# Comparison of change in volume per atom, maximum gap near the Fermi level and distance to the site's neighbours across point defects in crystals that contain arsenic

Below are the change in volume per atom, maximum gap near the Fermi level and distance to the site's neighbours of 12 point defects in crystals that contain arsenic. Every value was computed with PBEsol using GPAW.

\begin{tabular}{lrrrrr}
\hline
crystal & crystal structure & defect & change in volume (\%) & max. gap near the Fermi level (eV) & mean distance to neighbours (Å) \\
\hline
Al2AsP & R3m & Zn-doped, +4.5\% biaxial strain in the (0001) plane, cell of 28 atoms & -0.730 & 1.015 & 2.47 \\
AlInAsP & Pm & Mg-doped, cell of 24 atoms & -0.727 & 0.985 & 2.52 \\
GaAl3As4 & P-43m & Zn-doped, cell of 32 atoms & -0.289 & 1.217 & 2.44 \\
Al2In3AsP4 & Cm & Hg-doped, cell of 30 atoms & -0.198 & 1.012 & 2.54 \\
LiBeAs & P4/nmm & Ge-doped, cell of 24 atoms & -0.146 & 0.658 & 2.34 \\
Al3As2P & Imm2 & Ti-doped, cell of 30 atoms & 0.531 & 1.071 & 2.46 \\
AlGa2As3 & I-4m2 & 16.7\% Ge, −1.2\% biaxial strain in the (001) plane & 1.482 & 0.637 & 2.46 \\
GaAs & zinc blende & Br-doped, cell of 54 atoms & 2.123 & 0.213 & 2.77 \\
AlGaSbAs & R3m & Te-doped, cell of 28 atoms & 2.406 & 0.392 & 2.75 \\
NaSrAs & P-62m & Te-doped, cell of 27 atoms & 2.566 & 0.716 & 3.19 \\
GaAlAs2 & Cm & Te-doped, cell of 24 atoms & 2.978 & 0.725 & 2.70 \\
CsCdAs3O6 & R3 & 8.33\% F & 8.458 & 1.726 & 1.81 \\
\hline
\end{tabular}

The change in volume per atom is largest for CsCdAs3O6 with 8.33% F and smallest for Zn-doped Al2AsP, at 8.458 % and -0.730 % respectively. Across these crystals, the change in volume per atom and the maximum gap near the Fermi level do not appear to be related in any obvious way.